This table gives minimum direct gaps for 14 crystals that contain arsenic. The values are not measured. They were calculated with LDA, using CP2K 2026.2. The mean atomic mass in the table is not a result of the calculations. It follows directly from the chemical formula.

| crystal | mean atomic mass (u) | minimum direct gap (eV) |
|---|---|---|
| Bi5AsTe3Se3 (P3m1) | 145 | 0.388 |
| LaAs (zinc blende) | 107 | 1.231 |
| AlGa5Sb5As (Pmm2) | 88 | 0.174 |
| AlBBiAs (R3m) | 80 | 0.715 |
| Cd2Ge2AsP3 (C2) | 67 | 0.622 |
| Ga3AlAs4 (R3m) | 67 | 0.665 |
| Al5Sb3As2 (Imm2) | 65 | 1.003 |
| Al4InSbAs4 (Imm2) | 64 | 0.937 |
| MoAsF (R3m) | 63 | 1.379 |
| Al3BAs4 (R3m) | 49 | 0.511 |
| Al2AsP (I-42d) | 40 | 1.444 |
| Al6AsP5 (P3m1) | 33 | 2.166 |
| CaAs2O6 (P-31m) | 32 | 3.893 |
| B6As (R-3m) | 20 | 2.720 |

In general, the minimum direct gap is smaller where the mean atomic mass is higher, although there are exceptions. LaAs and Al3BAs4 do not follow this tendency. LaAs has the higher mean atomic mass (107 u against 49 u), but its minimum direct gap is larger (1.231 eV against 0.511 eV). Of all crystals in the table, CaAs2O6 has the largest minimum direct gap and AlGa5Sb5As the smallest.